# Overview of density of states near the Fermi level and work function for films with (100) faces

I've put the density of states near the Fermi level and work function of 10 films with (100) faces into the table below. The figures come from LDA calculations run in SIESTA. Bear in mind that the structures were relaxed with a different method, PBEsol, before these runs.

```
crystal        crystal structure    film  DOS within 0.2 eV of the Fermi level (states/eV per atom)  work function (eV)
IrO2(100)                 rutile   6.7 Å                                                      0.767               6.546
Ni2SiGe(100)                P2_1  13.7 Å                                                      0.409               4.722
Hf4CuAg(100)                C2/m   5.7 Å                                                      2.302               3.469
PdPtSiGe(100)             Pmn2_1   7.1 Å                                                      0.387               4.830
NiPdSi2(100)              Pmn2_1  10.2 Å                                                      0.378               4.786
W4Mo(100)                   C2/m  12.9 Å                                                      0.728               4.132
Al4Ag(100)                  C2/m  12.3 Å                                                      0.427               4.281
Pt2SiGe(100)              Pmn2_1   7.3 Å                                                      0.401               4.942
Ti2SiC(100)                 Imm2   4.4 Å                                                      0.924               4.239
HfTiN(100)                Pmn2_1   6.2 Å                                                      0.949               2.918
```

Broadly, the larger the work function, the lower the density of states near the Fermi level, though the rule is not strict. Take IrO2(100) and Ni2SiGe(100), which do not fit: the work function of IrO2(100) is larger (6.546 eV, against 4.722 eV for Ni2SiGe(100)), whilst its density of states near the Fermi level is higher (0.767 states/eV per atom, against 0.409 states/eV per atom).